Computed density of states near the Fermi level and surface energy for films with (010) faces

For 12 films with (010) faces I have computed the density of states near the Fermi level and surface energy with LDA, using Quantum ESPRESSO 7.5. The results are collected in the table below.

```
crystal         crystal structure   film  DOS within 0.2 eV of the Fermi level (states/eV per atom)  surface energy (J/m²)
Ti3AlCu2(010)                Pmmn  4.2 Å                                                      1.202                    2.3
HfTiGe2(010)                 Amm2  3.8 Å                                                      1.141                    2.0
NbWMo(010)                   Fmm2  4.5 Å                                                      1.044                    3.1
W3Mo(010)                    Cmmm  6.7 Å                                                      0.916                    3.6
TaMo4(010)                   Fmmm  8.9 Å                                                      0.904                    3.2
TiSiGe(010)                  Fdd2  8.6 Å                                                      0.898                    2.1
TiTaAl4(010)                 Amm2  3.9 Å                                                      0.738                    2.1
TiSi(010)                    Cmmm  6.1 Å                                                      0.731                    1.4
CaHfPt2(010)                 Amm2  6.8 Å                                                      0.705                    1.5
TiNbO4(010)                  Cmmm  6.7 Å                                                      0.636                    0.8
CuAuSn2(010)                 Pnnm  7.2 Å                                                      0.524                    0.9
Pd2Pt4Ge3(010)               Amm2  5.8 Å                                                      0.501                    1.8
```

I find that density of states near the Fermi level and surface energy tend to rise together: where the density of states near the Fermi level is higher, the surface energy is usually higher as well. A counterexample: Ti3AlCu2(010) (density of states near the Fermi level 1.202 states/eV per atom, surface energy 2.3 J/m²) and W3Mo(010) (density of states near the Fermi level 0.916 states/eV per atom, surface energy 3.6 J/m²). The density of states near the Fermi level of Ti3AlCu2(010) is higher, yet its surface energy is lower. Of the crystals in the table, Ti3AlCu2(010) has the highest density of states near the Fermi level, 1.202 states/eV per atom, and Pd2Pt4Ge3(010) the lowest, 0.501 states/eV per atom.